For 14 crystals of space group P4/mmm, Poisson's ratio and elastic constant C13 were calculated with MACE-MPA-0 in MACE 0.3.16. The table sums up what came out. Whether all of these crystals can be made is not something these calculations reveal, and some of them have only been described on paper.

```
crystal    Poisson's ratio  C13 (GPa)
La2Ga8Co            0.2178         37
Ba2TaGaO6           0.2475         93
RbScHf2O6           0.2707         47
SrCaHf2O6           0.2740         80
NaSrGa6             0.2765         28
TiSnPb2O6           0.2852        106
LaYGa2O6            0.2855        125
Rb6BiAs             0.3299         11
TiVGe2              0.3352         38
BaSrRu2O6           0.3401        132
HfNbO4              0.3472        135
ZnPt5Si             0.3480        150
ZnNiRu2             0.3670        154
ZrRuN2              0.3824        202
```

ZrRuN2 comes out on top for Poisson's ratio with 0.3824, while La2Ga8Co sits at the bottom with 0.2178. In most cases a higher Poisson's ratio goes along with a higher elastic constant C13.

Rb6BiAs goes against this: its Poisson's ratio is higher than that of Ba2TaGaO6 (0.3299 against 0.2475), yet its elastic constant C13 is lower (11 GPa against 93 GPa). Another exception is TiVGe2 compared with TiSnPb2O6. TiVGe2 has the higher Poisson's ratio (0.3352 against 0.2852), yet its elastic constant C13 of 38 GPa is lower than the 106 GPa of TiSnPb2O6. The 4 crystals that contain gallium have a mean Poisson's ratio of 0.2568, against 0.3280 for the rest. For TiVGe2 and BaSrRu2O6 the Poisson's ratio is almost equal (0.3352 vs. 0.3401), whereas the elastic constant C13 is clearly different (38 GPa vs. 132 GPa).